For 10 crystals that contain barium, the table gives the Debye temperature and elastic constant C44, as calculated with MACE-MPA-0 in MACE. Unlike the other columns, the mean atomic mass is not a result of the calculations but of the formula.

| crystal | structure | elastic Debye temperature (K) | mean atomic mass (u) | C44 (GPa) |
|---|---|---|---|---|
| BaTe | rock salt | 182 | 132.5 | 13.26 |
| Ba2LiReO6 | Fm-3m | 324 | 56.4 | 53.56 |
| Ba2ZrTiS6 | Fm-3m | 324 | 60.6 | 29.39 |
| BaNb2O6 | P-31m | 356 | 46.6 | 29.86 |
| Ba2ZrPbO6 | Fm-3m | 408 | 66.9 | 61.60 |
| Ba2HfTaO6 | P4/mmm | 421 | 73.0 | 67.88 |
| BaTiAl2O6 | R-3 | 456 | 33.5 | 17.28 |
| BaSrHfSnO6 | P4/mmm | 483 | 61.8 | 81.62 |
| Ba2LaTi3O8 | P4/mmm | 490 | 48.9 | 71.22 |
| Ba3TiSn2O9 | P4/mmm | 497 | 56.1 | 88.28 |

Debye temperature and elastic constant C44 mostly rise together: a higher Debye temperature usually means a higher elastic constant C44. This does not hold for BaTiAl2O6 and Ba2LiReO6. The Debye temperature of BaTiAl2O6, 456 K, exceeds the 324 K of Ba2LiReO6, but the elastic constant C44 of BaTiAl2O6 is lower: 17.28 GPa against 53.56 GPa. Ba3TiSn2O9 has the highest elastic constant C44 in the table, 88.28 GPa, and BaTe the lowest, 13.26 GPa.